**Distance to the site's neighbours and change in volume per atom of chlorine-doped crystals**

Below are 8 chlorine-doped crystals with their distance to the site's neighbours and change in volume per atom. The values come from calculations with rev-vdW-DF2, run in VASP.

| crystal | crystal structure | defect | mean distance to neighbours (Å) | change in volume (%) |
|---|---|---|---|---|
| ZrPtSe2S2 | P3m1 | Cl-doped, cell of 24 atoms | 2.68 | 0.479 |
| WMoTe4 | P-6m2 | Cl-doped, cell of 24 atoms | 2.49 | −1.245 |
| TaMoTe2Se2 | P-6m2 | Cl-doped, cell of 24 atoms | 2.48 | −2.571 |
| GeSb2Se4 | R3m | Cl-doped, cell of 28 atoms | 2.88 | 0.698 |
| W2TeS3 | P3m1 | Cl-doped, cell of 24 atoms | 2.55 | 0.387 |
| InSe | R3m | Cl-doped, cell of 28 atoms | 2.74 | 1.047 |
| NbWSe4 | P-6m2 | Cl-doped, cell of 24 atoms | 2.50 | −2.086 |
| WMoTe3Se | P-3m1 | Cl-doped, cell of 36 atoms | 2.50 | −1.085 |

The change in volume per atom and the distance to the site's neighbours tend to rise together. A larger change in volume per atom mostly goes with a larger distance to the site's neighbours. Compare Cl-doped WMoTe4 and Cl-doped NbWSe4. Cl-doped WMoTe4 has a larger change in volume per atom, −1.245 % against −2.086 %. Yet its distance to the site's neighbours is smaller, 2.49 Å against 2.50 Å. The 4 crystals that contain tellurium have a mean distance to the site's neighbours of 2.50 Å. The others have a mean of 2.70 Å.